We report here the density of states near the Fermi level and work function of 6 films that contain vanadium. Each value comes from a PBEsol calculation run in VASP.

| crystal | crystal structure | film | DOS within 0.2 eV of the Fermi level (states/eV per atom) | work function (eV) |
|---|---|---|---|---|
| TiVC2(110) | P4/mmm | 6.3 Å | 0.3 | 4.0 |
| VS2(100) | rutile | 11.3 Å | 0.8 | 5.7 |
| VP(10-10) | – | 8 Å, P at the surface | 0.9 | 4.8 |
| V2AlIr(110) | – | 8 Å, Al at the surface | 1.0 | 4.5 |
| VRh8(100) | – | 8 Å, Rh at the surface | 1.2 | 4.6 |
| HfV3(010) | Cmmm | 9.2 Å | 1.5 | 4.3 |

The density of states near the Fermi level does not follow the work function in any evident way for this set of crystals. The largest work function in the table belongs to VS2(100), at 5.7 eV, and the smallest to TiVC2(110), at 4.0 eV.